## Data brief: volume per atom, estimated Vickers hardness and Debye temperature of crystals with the wurtzite structure

Using r2SCAN+D3(BJ) in VASP, the volume per atom, estimated Vickers hardness and Debye temperature were calculated for 6 crystals with the wurtzite structure, and the results are tabulated below.

| crystal | volume per atom (Å³) | estimated Vickers hardness (GPa) | elastic Debye temperature (K) |
|---|---|---|---|
| InSb | 34.7 | 3 | 202.36 |
| AlSb | 29.1 | 5 | 294.92 |
| GaSb | 28.4 | 5 | 267.00 |
| InAs | 28.1 | 4 | 246.66 |
| InN | 15.5 | 9 | 383.08 |
| GaN | 11.3 | 17 | 638.67 |

On the whole, the estimated Vickers hardness falls as the volume per atom rises. AlSb and InAs run against this: AlSb has the larger volume per atom (29.1 Å³ against 28.1 Å³), yet its estimated Vickers hardness is higher, 5 GPa against 4 GPa. The largest volume per atom belongs to InSb and the smallest volume per atom to GaN. Averaged over the 3 crystals that contain antimony, the volume per atom is 30.7 Å³. The remaining crystals average 18.3 Å³.